Change in volume per atom, density of states near the Fermi level and distance to the site's neighbours calculated for point defects in crystals that contain nitrogen

The following table gives the change in volume per atom, density of states near the Fermi level and distance to the site's neighbours of 9 point defects in crystals that contain nitrogen, as calculated in VASP 6.6.1 with r2SCAN.

```
crystal,crystal structure,defect,change in volume (%),DOS within 0.4 eV of the Fermi level (states/eV per atom),mean distance to neighbours (Å)
In2PN,R3m,"S-doped, cell of 28 atoms",4.045,0.08,2.6724
Al5GaAs3N3,P3m1,"Te-doped, cell of 48 atoms",1.724,0.07,2.5886
In3AsPN,P3m1,25% O,2.927,0.09,2.5395
ZrN,rock salt,3.7% Ru,-0.616,0.33,2.2709
Ti6C5N,P-3m1,4.17% Hf,1.032,0.19,2.2203
HfTiN2,P-3m1,5.56% C,0.534,0.34,2.2149
Y8C3N,R-3m,12.5% Hf,-4.277,0.71,2.1971
ZrTiN2,P-6m2,11.1% Ta,-0.729,0.32,2.1939
CaN2,I4/mmm,6.25% C,1.353,0.43,1.2055
```

- Of the crystals in the table, Y8C3N with 12.5% Hf has the highest density of states near the Fermi level, at 0.71 states/eV per atom, and Te-doped Al5GaAs3N3 has the lowest, at 0.07 states/eV per atom.
- The density of states near the Fermi level and the distance to the site's neighbours mostly move in opposite directions. A crystal with a higher density of states near the Fermi level usually has a smaller distance to the site's neighbours.
- Comparing HfTiN2 with 5.56% C with ZrTiN2 with 11.1% Ta shows an exception. The density of states near the Fermi level of HfTiN2 with 5.56% C is higher (0.34 states/eV per atom against 0.32 states/eV per atom), while its distance to the site's neighbours is larger (2.2149 Å against 2.1939 Å).